Table of crystals that contain germanium with their volume per atom and maximum zone-centre phonon frequency without LO shift

The table lists the volume per atom and maximum zone-centre phonon frequency without LO shift of 7 crystals that contain germanium, calculated with PBE in SIESTA.

| crystal | structure | volume per atom (Å³) | max. phonon at Γ, no LO shift (cm⁻¹) |
|---|---|---|---|
| GeSnTe2 | R-3m | 30.5 | 133.7 |
| TaGe | zinc blende | 25.1 | 239.7 |
| CoGe | P2_13 | 12.6 | 306.4 |
| WSiGe | I4mm | 14.7 | 363.2 |
| LiPd2Ge | Heusler | 14.2 | 415.1 |
| Si2GeSn | P3m1 | 25.3 | 442.6 |
| SrGaGeH | P3m1 | 19.9 | 1079.2 |

We find no clear pattern between the maximum zone-centre phonon frequency without LO shift and the volume per atom in these crystals. The volume per atom ranges from 12.6 Å³ for CoGe to 30.5 Å³ for GeSnTe2.